# Crystals of space group P4/mmm that contain oxygen: calculated density and volume per atom

Below we give the density and volume per atom for 14 crystals of space group P4/mmm that contain oxygen, as calculated with PBE in VASP 6.6.1. The mean atomic mass does not come from the calculations but follows directly from the formula.

```json
[
  {"crystal": "GaO4", "density (g/cm³)": 2.5, "mean atomic mass (u)": 26.7, "volume per atom (Å³)": 17.80},
  {"crystal": "SrCaSO", "density (g/cm³)": 3.4, "mean atomic mass (u)": 43.9, "volume per atom (Å³)": 21.72},
  {"crystal": "As2CO3", "density (g/cm³)": 3.7, "mean atomic mass (u)": 35.0, "volume per atom (Å³)": 15.57},
  {"crystal": "MgZnO4", "density (g/cm³)": 4.1, "mean atomic mass (u)": 25.6, "volume per atom (Å³)": 10.42},
  {"crystal": "Ga2InO", "density (g/cm³)": 4.7, "mean atomic mass (u)": 67.6, "volume per atom (Å³)": 23.87},
  {"crystal": "ZnSbO", "density (g/cm³)": 5.6, "mean atomic mass (u)": 67.7, "volume per atom (Å³)": 20.02},
  {"crystal": "Zn2InO", "density (g/cm³)": 6.0, "mean atomic mass (u)": 65.4, "volume per atom (Å³)": 18.03},
  {"crystal": "KNaBi2O6", "density (g/cm³)": 6.2, "mean atomic mass (u)": 57.6, "volume per atom (Å³)": 15.31},
  {"crystal": "Sn3TeO2", "density (g/cm³)": 6.5, "mean atomic mass (u)": 86.0, "volume per atom (Å³)": 21.84},
  {"crystal": "CaHfO", "density (g/cm³)": 7.2, "mean atomic mass (u)": 78.2, "volume per atom (Å³)": 18.09},
  {"crystal": "Ta2SiOF2", "density (g/cm³)": 7.9, "mean atomic mass (u)": 74.0, "volume per atom (Å³)": 15.48},
  {"crystal": "ZnTlO2", "density (g/cm³)": 8.8, "mean atomic mass (u)": 75.4, "volume per atom (Å³)": 14.31},
  {"crystal": "CdBi3O", "density (g/cm³)": 8.8, "mean atomic mass (u)": 151.1, "volume per atom (Å³)": 28.37},
  {"crystal": "Bi6O", "density (g/cm³)": 10.9, "mean atomic mass (u)": 181.4, "volume per atom (Å³)": 27.61}
]
```

A higher density mostly goes with a higher mean atomic mass in this set. One exception is MgZnO4: its density is higher than that of SrCaSO (4.1 g/cm³ against 3.4 g/cm³), yet its mean atomic mass is lower (25.6 u against 43.9 u). The lower density of SrCaSO compared with MgZnO4, despite its heavier atoms, follows from the room those atoms take up: the volume per atom is 21.72 Å³ for SrCaSO and 10.42 Å³ for MgZnO4. Density is mean atomic mass over volume per atom. The density ranges from 2.5 g/cm³ for GaO4 to 10.9 g/cm³ for Bi6O.